# Comparison of effective electron mass and band gap across crystals that contain zinc

Calculations with PBE in FLEUR MaX-R8.1 were carried out for 10 crystals that contain zinc, and the resulting effective electron mass and band gap are tabulated below. All structures used here had been relaxed beforehand, with PBEsol. The column of mean atomic masses was derived from the formulas, not from the calculations.

```
crystal,structure,electron mass (mₑ),mean atomic mass (u),band gap (eV)
ZnS,wurtzite,0.183,48.7,2.3
ZnSiO3,Pnma,0.320,28.3,3.8
MgZnF4,Cmmm,0.509,27.6,5.0
ZnSiO3,R32,0.320,28.3,3.3
Zn2HgTe3,P6_3mc,0.041,119.0,0.3
LiZnP,half-Heusler,0.320,34.4,1.3
MgZn2Se3,P3m1,0.127,65.3,1.6
MgZn2S3,P3m1,0.204,41.9,2.4
Zn4S3O,Cm,0.174,46.7,0.8
ZnS,zinc blende,0.179,48.7,2.2
```

As a rule, though not without exceptions, the mean atomic mass is lower for those crystals whose effective electron mass is larger. An exception to this is found in ZnS (wurtzite) and Zn4S3O. The effective electron mass of ZnS (wurtzite) is larger (0.183 mₑ against 0.174 mₑ), yet its mean atomic mass is higher, at 48.7 u compared with 46.7 u.